Listed below are 10 crystals that contain zirconium together with their volume per atom, formation energy, maximum zone-centre phonon frequency without LO shift and minimum optical phonon frequency. All values were obtained from MACE-MPA-0 calculations performed in MACE.

| crystal | volume per atom (Å³) | formation energy (eV/atom) | max. phonon at Γ, no LO shift (cm⁻¹) | min. optical phonon at Γ (cm⁻¹) |
|---|---|---|---|---|
| Zr2TaGeO8 (P-4m2) | 11.213 | −2.81 | 667 | −108 |
| Zr4TiO10 (I4/mmm) | 11.065 | −3.32 | 657 | −186 |
| ZrTi2Si2 (I4/mmm) | 16.561 | −0.68 | 478 | 122 |
| YZr3 (Cu3Au type) | 25.050 | 0.12 | 105 | 66 |
| Zr4AlN3 (P6_3/mmc) | 14.393 | −1.39 | 504 | 46 |
| Zr3GeO8 (Pmm2) | 11.529 | −2.98 | 773 | 81 |
| Zr4GeO10 (I4/mmm) | 11.127 | −2.97 | 650 | −222 |
| ZrMo2N3 (P-3m1) | 10.953 | −0.66 | 518 | −62 |
| ZrHfV2N4 (P4/mmm) | 10.622 | −1.35 | 534 | 86 |
| ZrHf2NbO8 (Amm2) | 11.270 | −3.34 | 660 | 65 |

Within the table, the formation energy is highest for YZr3, at 0.12 eV/atom, and lowest for ZrHf2NbO8, at −3.34 eV/atom. As a tendency, the maximum zone-centre phonon frequency without LO shift is lower for crystals whose formation energy is higher. Zr2TaGeO8 and Zr4TiO10 run against the tendency: with a formation energy of −2.81 eV/atom against −3.32 eV/atom, Zr2TaGeO8 has the higher formation energy, whereas its maximum zone-centre phonon frequency without LO shift, 667 cm⁻¹ against 657 cm⁻¹, is higher. Of the crystals listed, 5 contain oxygen. Their mean formation energy is −3.08 eV/atom, against −0.79 eV/atom for the remainder.

Negative entries in the phonon frequency table stand for imaginary frequencies. Where these occur, the structure is not stable in this form.